# Substitution energy and maximum gap near the Fermi level of point defects in crystals that contain antimony

Calculated values of substitution energy and maximum gap near the Fermi level are reported here for 6 point defects in crystals that contain antimony. They were obtained with Quantum ESPRESSO at the PBE level.

```
crystal     crystal structure                             defect  substitution energy (eV)  max. gap near the Fermi level (eV)
Al4GaSbAs4                R3m         Te-doped, cell of 30 atoms                     1.019                                 0.2
Al3GaSb4                  R3m         Hg-doped, cell of 32 atoms                     0.961                                 0.3
GaAlSb2                 P-4m2         Zn-doped, cell of 32 atoms                     0.385                                 0.3
CuSbS2                   Pnma         Sn-doped, cell of 32 atoms                    −0.217                                 0.6
BiSb3Te6                    –  Cl-doped, sheet, cell of 20 atoms                    −0.261                                 0.5
LiSn2SbO6                  R3         Nb-doped, cell of 30 atoms                    −2.855                                 1.2
```

Across the table, the maximum gap near the Fermi level is largest for Nb-doped LiSn2SbO6 (1.2 eV) and smallest for Te-doped Al4GaSbAs4 (0.2 eV). On the whole, the substitution energy tends to be lower where the maximum gap near the Fermi level is larger.

Sn-doped CuSbS2 and Cl-doped BiSb3Te6 depart from this trend: Sn-doped CuSbS2 has the larger maximum gap near the Fermi level (0.6 eV against 0.5 eV), yet its substitution energy is higher (−0.217 eV against −0.261 eV). A mean maximum gap near the Fermi level of 0.3 eV is found for the 3 crystals that contain gallium, and a mean of 0.8 eV for all others. All defects are neutral, and their energies refer to atoms exchanged with the pure elements.